For each of 14 films that contain fluorine, the workflow calculated the ionisation energy and minimum direct gap with HSE06@PBE, using GPAW 26.7.0. The results are collected in the following table. The geometries entering the workflow had already been relaxed using r2SCAN, not the method of the property calculations.

\begin{tabular}{lrrrr}
\hline
crystal & crystal structure & film & ionisation energy (eV) & minimum direct gap (eV) \\
\hline
NaBF4(001) & Cmcm & 3.4 Å & 10.953 & 9.92 \\
YOF(100) & P4/nmm & 7.6 Å & 6.561 & 5.93 \\
MgF2(101) & rutile & 10.3 Å & 10.209 & 8.37 \\
SrF2(111) & fluorite & 16.6 Å & 9.498 & 8.51 \\
CaClF(11-20) & P6\_3/mmc & 9.8 Å & 7.583 & 6.39 \\
Rb2SiF6(110) & Fm-3m & 8.9 Å & 9.864 & 8.63 \\
Si2Ge2F(0001) & – & 13 Å, H-capped, F at the surface & 7.495 & 1.27 \\
K2SiF6(110) & Fm-3m & 5.7 Å & 10.058 & 8.90 \\
KAsF6(11-20) & R-3 & 11.1 Å & 11.399 & 7.99 \\
PbF2(010) & Pnma & 7.7 Å & 7.620 & 5.74 \\
BeF2(0001) & P3\_121 & 5.2 Å & 11.446 & 9.58 \\
NaBiF4(11-20) & R-3m & 4.0 Å & 7.958 & 6.09 \\
Cs3HF2(001) & Immm & 6.4 Å & 4.293 & 4.04 \\
BaCdSbF(100) & P4/nmm & 4.6 Å & 3.833 & 1.17 \\
\hline
\end{tabular}

Of the crystals in the table, NaBF4(001) has the largest minimum direct gap, at 9.92 eV, and BaCdSbF(100) the smallest minimum direct gap, at 1.17 eV. The two properties tend to move together: where the minimum direct gap is larger, the ionisation energy is usually higher too. A counterexample appears with Rb2SiF6(110) and KAsF6(11-20): with 8.63 eV against 7.99 eV, Rb2SiF6(110) has the larger minimum direct gap, and still its ionisation energy is lower, at 9.864 eV compared with 11.399 eV.